Calculated work function and density of states near the Fermi level for films with (110) faces

The values in the following table are the work function and density of states near the Fermi level of 9 films with (110) faces. I obtained them from LDA calculations carried out in CP2K. Before these calculations I relaxed the crystal structures with a different method, PBE.

\begin{tabular}{lrrrr}
\hline
crystal & crystal structure & film & work function (eV) & DOS within 0.2 eV of the Fermi level (states/eV per atom) \\
\hline
CrS2(110) & I-42d & 5.4 Å & 5.72 & 0.627 \\
ZnCu(110) & CsCl type & 8.4 Å & 4.85 & 0.367 \\
TiMoSi2Ge2(110) & F222 & 4.2 Å & 4.84 & 0.542 \\
InN(110) & rock salt & 11.7 Å & 4.83 & 0.198 \\
AlCu2Mo(110) & P4/mmm & 3.9 Å & 4.58 & 0.608 \\
TiVSi4(110) & F222 & 4.1 Å & 4.17 & 0.700 \\
LaHg(110) & CsCl type & 11.1 Å & 3.27 & 1.243 \\
ZrTi2N3(110) & I4/mmm & 8.8 Å & 2.96 & 0.511 \\
Zr5CN4(110) & I4/mmm & 9.2 Å & 2.89 & 0.327 \\
\hline
\end{tabular}

Between work function and density of states near the Fermi level there is no evident link in these data. The 3 crystals that contain nitrogen have a mean work function of 3.56 eV. The others average 4.57 eV.